For 7 crystals of three elements, the table gives volume per atom and density as calculated with AM05 in VASP 6.6.1. Mean atomic masses are taken from the formula and are not results of the calculations.

| crystal | volume per atom (Å³) | density (g/cm³) | mean atomic mass (u) |
|---|---|---|---|
| InCo3C (Pm-3m) | 10.8 | 9.4 | 60.7 |
| SrSiP (R3) | 22.9 | 3.6 | 48.9 |
| ScB3N4 (P-43m) | 7.7 | 3.6 | 16.7 |
| B2AsN (R3m) | 9.7 | 4.7 | 27.6 |
| CdSnAs2 (I-42d) | 28.2 | 5.6 | 95.2 |
| Hg4Se3S (Pm-3m) | 22.4 | 9.9 | 133.9 |
| Nb2AlC (R-3m) | 14.6 | 6.4 | 56.2 |

The volume per atom is largest for CdSnAs2 (28.2 Å³) and smallest for ScB3N4 (7.7 Å³). On the whole, the crystals with a higher mean atomic mass are also those with a larger volume per atom, with some exceptions. Against the trend, the volume per atom of InCo3C (10.8 Å³) is smaller than that of SrSiP (22.9 Å³), even though the mean atomic mass of InCo3C is higher, 60.7 u against 48.9 u.